Elastic constant C44, maximum zone-centre phonon frequency without LO shift, longitudinal speed of sound and c-axis Drude plasma energy for a set of crystals of space group P3m1 that contain platinum

The table lists the elastic constant C44, maximum zone-centre phonon frequency without LO shift, longitudinal speed of sound and c-axis Drude plasma energy of 7 crystals of space group P3m1 that contain platinum, calculated with r2SCAN in the unnamed code.

```
crystal   C44 (GPa)  max. phonon at Γ, no LO shift (cm⁻¹)  longitudinal speed of sound (km/s)  c-axis Drude plasma energy (eV)
AlCuPt         58.4                                 350.6                               4.641                             7.83
Al2CuPt        45.4                                 375.0                               4.747                             7.19
Pt2RhIr        60.9                                 221.8                               4.657                             5.22
Al3CuPt        78.9                                 376.8                               5.779                             4.79
CuPtIrRu       60.3                                 258.8                               4.941                             4.52
AgPt2Ru        35.7                                 214.2                               4.352                             3.82
AlCuPt2        53.6                                 371.2                               4.572                             3.38
```

A higher longitudinal speed of sound tends to go with a higher elastic constant C44. Exceptions exist. For Al2CuPt, the longitudinal speed of sound is 4.747 km/s and the elastic constant C44 45.4 GPa, for AlCuPt they are 4.641 km/s and 58.4 GPa, so the longitudinal speed of sound of Al2CuPt is higher while its elastic constant C44 is lower.